The table lists the volume per atom, effective electron mass and minimum direct gap of 12 crystals of space group P1, calculated with r2SCAN in VASP 6.6.1.

| crystal | volume per atom (Å³) | electron mass (mₑ) | minimum direct gap (eV) |
|---|---|---|---|
| ZnCu2SiSe3S | 20.28 | 0.16 | 1.34 |
| Mg3CdSi2Ge2N8 | 11.51 | 0.30 | 3.30 |
| Zn4Si3GeN8 | 10.55 | 0.30 | 3.65 |
| Si6Ge3Sn3N16 | 12.28 | 0.34 | 3.17 |
| Al2TeSe2 | 27.79 | 0.40 | 2.64 |
| Li4AlGa3O8 | 10.58 | 0.44 | 4.36 |
| CdAg2HgAs2S6 | 22.62 | 0.52 | 1.72 |
| ZrZnCu2Se3S | 22.24 | 0.60 | 1.39 |
| Si11GeN16 | 10.58 | 0.61 | 5.07 |
| Zr3HfSe8 | 23.67 | 0.69 | 1.05 |
| MgTiS3 | 20.01 | 0.80 | 0.41 |
| ZrHf2SnO8 | 11.67 | 1.36 | 4.22 |

Crystals with a larger minimum direct gap tend to have a smaller volume per atom, though not in every case. Al2TeSe2 runs against this: its minimum direct gap is larger than that of MgTiS3 (2.64 eV against 0.41 eV), yet its volume per atom is larger (27.79 Å³ against 20.01 Å³). A mean volume per atom of 23.50 Å³ holds for the 4 crystals that contain selenium, and one of 13.72 Å³ for the others. At 27.79 Å³, the volume per atom of Al2TeSe2 is the largest in the table. That of Zn4Si3GeN8, at 10.55 Å³, is the smallest.